### The Debye temperature, longitudinal speed of sound and maximum zone-centre phonon frequency without LO shift of crystals of three elements

The Debye temperature, longitudinal speed of sound and maximum zone-centre phonon frequency without LO shift of 17 crystals of three elements are given in the table below. None of these values is measured: each was calculated with PBEsol in SIESTA.

```
crystal  structure  elastic Debye temperature (K)  longitudinal speed of sound (km/s)  max. phonon at Γ, no LO shift (cm⁻¹)
CrWO6       P4/mmm                         668.37                                 8.6                                884.84
HfTiN2      P4/mmm                         643.06                                 7.3                                585.09
LiTaO3         R3c                         518.43                                 5.8                                906.07
Li4BrN        R-3m                         475.94                                 5.7                                637.31
Li2AlPd      F-43m                         378.55                                 5.1                                447.83
Ge2SeS      P4/mmm                         360.14                                 5.0                                125.49
YGaN2        P-4m2                         330.43                                 5.7                                595.22
Ge2TeSe     P4/mmm                         285.09                                 4.1                                 82.51
ZrSn3S8       R-3m                         279.10                                 4.2                                325.54
ZnPbS2        R-3m                         264.68                                 4.3                                278.08
KSnP        P6_3mc                         257.23                                 4.1                                313.02
Sn3Se2S       Immm                         254.45                                 4.1                                180.87
LiInS2       I-42d                         253.26                                 4.2                                400.35
ZnNi2Pb    Heusler                         228.47                                 4.1                                183.90
NiAuSn8       C222                         203.11                                 3.5                                174.78
LiInTe2      I-42d                         154.19                                 2.9                                333.12
RbICl2        R-3m                         134.85                                 2.4                                255.82
```

There is a general tendency for the maximum zone-centre phonon frequency without LO shift to be higher where the longitudinal speed of sound is higher. One exception concerns Ge2SeS and LiInTe2. The longitudinal speed of sound is higher for Ge2SeS (5.0 km/s) than for LiInTe2 (2.9 km/s), while the maximum zone-centre phonon frequency without LO shift of Ge2SeS, at 125.49 cm⁻¹, is lower than that of LiInTe2, at 333.12 cm⁻¹.

Likewise, Ge2TeSe has a higher longitudinal speed of sound than RbICl2 (4.1 km/s and 2.4 km/s respectively), but the maximum zone-centre phonon frequency without LO shift of Ge2TeSe is lower, with 82.51 cm⁻¹ against 255.82 cm⁻¹. The maximum zone-centre phonon frequency without LO shift ranges from 82.51 cm⁻¹ for Ge2TeSe up to 906.07 cm⁻¹ for LiTaO3. The 3 crystals that contain selenium have a mean maximum zone-centre phonon frequency without LO shift of 129.62 cm⁻¹, whereas the others have a mean of 451.50 cm⁻¹.